The table gives maximum zone-centre phonon frequency without LO shift and mean nearest-neighbour distance for 8 crystals of space group R3, calculated with PET-OMat-S in UPET.

```
crystal    max. phonon at Γ, no LO shift (cm⁻¹)  mean nearest-neighbour distance (Å)
NbMn2AlS6                                 339.5                                2.407
MnFeSb2O6                                 604.9                                1.998
CdCo2SnO6                                 608.8                                1.970
Sc2FeCoO6                                 622.8                                1.988
ScTiBi2O6                                 624.6                                2.086
LaAlFe2O6                                 664.4                                2.005
Ru4SiC3                                   680.4                                2.025
NiCu2WO6                                  734.9                                1.981
```

Knowing the maximum zone-centre phonon frequency without LO shift of a crystal here says little about its mean nearest-neighbour distance. NiCu2WO6 has the highest maximum zone-centre phonon frequency without LO shift in the table, 734.9 cm⁻¹. The lowest belongs to NbMn2AlS6, with 339.5 cm⁻¹.